Using PBEsol+D3(BJ) in Quantum ESPRESSO 7.5, we computed the band gap and effective hole mass of 7 crystals that contain selenium. The table summarizes what came out. The structures used here were first relaxed with PBEsol. The tabulated values were then calculated on those fixed structures. The mean atomic mass is listed for reference only. It is taken from the formula and was not calculated.

```
crystal       structure  band gap (eV)  mean atomic mass (u)  hole mass (mₑ)
CdSe        zinc blende           0.44                 95.69           0.124
ZnCd3Se2S2         Cmm2           0.79                 78.08           0.227
Mg6TeSeS4          P3m1           1.11                 40.05           0.445
MgCd3Se2S2         Cmm2           1.15                 72.95           0.331
Mg4Te2SeS            Cm           1.79                 57.93           0.554
La8Se7SO4            P1           2.05                 88.01           0.740
Mg8SeS7            P3m1           2.65                 31.11           0.708
```

Of the crystals listed, La8Se7SO4 has the largest effective hole mass (0.740 mₑ) and CdSe has the smallest effective hole mass (0.124 mₑ). Sorting by effective hole mass and by band gap gives broadly similar orders, since crystals with a larger effective hole mass tend to have a larger band gap.

When Mg6TeSeS4 and MgCd3Se2S2 are compared, the tendency is reversed: Mg6TeSeS4 has the larger effective hole mass, 0.445 mₑ against 0.331 mₑ, yet its band gap is smaller, 1.11 eV against 1.15 eV. The mean effective hole mass is 0.227 mₑ among the 3 crystals that contain cadmium and 0.612 mₑ among those that do not.